# Crystals that contain cadmium: band gaps

For 7 crystals that contain cadmium, the band gaps were calculated in GPAW with MS2. The results are tabulated here. Structures: relaxed with LDA before these calculations. Mean atomic mass: from the formula, not computed.

```
crystal           band gap (eV)  mean atomic mass (u)
CdPbS2 (P3m1)             1.168                  95.9
Cd2SeS (R3m)              1.093                  84.0
CdSe (wurtzite)           1.061                  95.7
CdPbSe2 (P3m1)            0.920                 119.4
Ga2Cd3SnO8 (Cm)           0.736                  51.7
CdPbTe2 (P3m1)            0.680                 143.7
GaInCd3SnO8 (Cm)          0.593                  54.9
```

In this set, the band gap is no guide to the mean atomic mass. Of the listed crystals, 3 contain selenium. Their mean band gap is 1.025 eV, against 0.794 eV for the remainder.